Calculated volume per atom and formation energy of crystals of space group P4/mbm

We calculated the volume per atom and formation energy of 8 crystals of space group P4/mbm with PBE, using VASP 6.6.1. The results are collected in the table.

| crystal | volume per atom (Å³) | formation energy (eV/atom) |
|---|---|---|
| TmV4In2Ni5 | 14.8 | −0.082 |
| Sm2InFe2 | 21.8 | −0.104 |
| Sc2Fe5CoB2 | 11.4 | −0.287 |
| Sc2VIr5C2 | 13.5 | −0.235 |
| Cr3Ru5B2 | 12.1 | −0.056 |
| Mn2AlIr5B2 | 12.9 | −0.398 |
| MnIn2Ir5B2 | 13.9 | −0.133 |
| Lu2AgGe2 | 20.8 | −0.638 |

The formation energy ranges from −0.638 eV/atom for Lu2AgGe2 to −0.056 eV/atom for Cr3Ru5B2. The formation energy does not follow the volume per atom in any clear way here. The 3 crystals that contain indium have a mean formation energy of −0.106 eV/atom. For the others, the mean is −0.323 eV/atom.